Formation energy, mean nearest-neighbour distance and density, calculated with SevenNet-0 in SevenNet 0.13.0, for 14 crystals that contain sodium. Values are below. Mean atomic mass was taken from the chemical formula. No calculation involved.

```
crystal       structure  mean atomic mass (u)  formation energy (eV/atom)  mean nearest-neighbour distance (Å)  density (g/cm³)
Na3InF6           Fm-3m                 29.78                      -2.561                                2.286            3.144
NaInF4             R-3m                 35.63                      -2.571                                2.205            4.420
KNaBi8I2O12        Immm                 90.82                      -1.090                                2.381            5.772
NaAg4P2            R-3m                 73.77                      -0.020                                2.673            6.327
Na2Ti3Cl8          R-3m                 36.40                      -1.605                                2.578            2.540
NaAs         P2_12_12_1                 48.96                      -0.388                                2.751            3.221
RbNaBeF4           P6_3                 27.64                      -3.008                                1.853            2.679
NaTaN2             R-3m                 57.99                      -0.950                                2.222            7.874
Ba2NaRuO6         Fm-3m                 49.47                      -1.846                                2.157            5.623
NaAlPt3          P6/mmm                127.04                      -0.625                                2.641           12.050
RbNa3F4            Cmmm                 28.80                      -2.613                                2.424            3.068
Na4SnO3              Cc                 32.33                      -1.424                                2.193            3.107
CsNaPb2F6            R3                 68.43                      -2.474                                2.496            5.475
K5NaP2             P3m1                 35.05                      -0.239                                3.200            1.704
```

K5NaP2 has the largest mean nearest-neighbour distance in the table, 3.200 Å. RbNaBeF4 has the smallest, 1.853 Å. Where the mean nearest-neighbour distance is larger, the formation energy is mostly higher as well. One case that does not fit: RbNa3F4 against Na4SnO3. The mean nearest-neighbour distance of RbNa3F4 is larger (2.424 Å against 2.193 Å). Its formation energy is lower (-2.613 eV/atom against -1.424 eV/atom).